**A look at the work function and density of states near the Fermi level of films with (100) faces**

What follows is a table of work function and density of states near the Fermi level for 15 films with (100) faces, all of it calculated with PBE in VASP 6.6.1.

| crystal | crystal structure | film | work function (eV) | DOS within 0.2 eV of the Fermi level (states/eV per atom) |
|---|---|---|---|---|
| YTiO3(100) | Pnma | 11.4 Å | 3.2 | 0.3 |
| Y3Al2(100) | P4_2/mnm | 16.5 Å | 3.2 | 1.1 |
| NbV(100) | Cmmm | 8.0 Å | 3.6 | 1.3 |
| TiMo5(100) | P2/m | 8.3 Å | 3.8 | 1.0 |
| NbCr3C4(100) | C2/m | 9.6 Å | 4.0 | 0.7 |
| CuAuSn4Bi4(100) | C2 | 13.2 Å | 4.1 | 0.5 |
| Zr2Al3Ir3(100) | – | 8 Å, Ir at the surface | 4.1 | 0.7 |
| AlCu(100) | C2/m | 12.9 Å | 4.4 | 0.3 |
| Au9HgSn2(100) | C2 | 8.7 Å | 4.5 | 0.3 |
| NiPdGe2(100) | Pmn2_1 | 14.3 Å | 4.5 | 0.4 |
| Fe3Ni2(100) | C2/m | 17.4 Å | 4.6 | 1.0 |
| RuMoN2(100) | Pnnm | 4.9 Å | 4.8 | 0.7 |
| OsB2(100) | Pmmn | 4.3 Å | 5.0 | 0.4 |
| NiPt(100) | C2/m | 13.1 Å | 5.4 | 1.6 |
| PtIrO4(100) | Cmmm | 12.9 Å | 6.7 | 0.8 |

Knowing the density of states near the Fermi level of a crystal in this table does not help much in guessing its work function.